Reading a table of crystals that contain phosphorus: minimum optical phonon frequency and volume per atom

We begin with a table of 11 crystals that contain phosphorus, giving the minimum optical phonon frequency and volume per atom of each as calculated with PBE in the program ABINIT.

```
crystal,structure,min. optical phonon at Γ (cm⁻¹),volume per atom (Å³)
Al2PN,P-4m2,212.1,15.1
ScPO4,I4_1/amd,130.8,10.8
GaBP2,R3m,127.8,16.1
AlInP2,P-4m2,101.1,23.5
GaAlP2,R3m,94.1,20.9
Ca3PN,Pm-3m,91.8,21.0
Al5InP6,P31m,85.8,21.7
Ga3P2N,P3m1,72.0,17.8
AlGaInP3,P3m1,67.5,22.7
GaInP2,P3m1,58.2,23.6
In2SbP,P-4m2,49.0,31.3
```

As a general tendency, where the minimum optical phonon frequency is higher, the volume per atom is smaller. Compare AlInP2 with Ga3P2N. The minimum optical phonon frequency of AlInP2 is higher (101.1 cm⁻¹ against 72.0 cm⁻¹), while its volume per atom is larger (23.5 Å³ against 17.8 Å³). The largest volume per atom in the table belongs to In2SbP, at 31.3 Å³, and the smallest to ScPO4, at 10.8 Å³.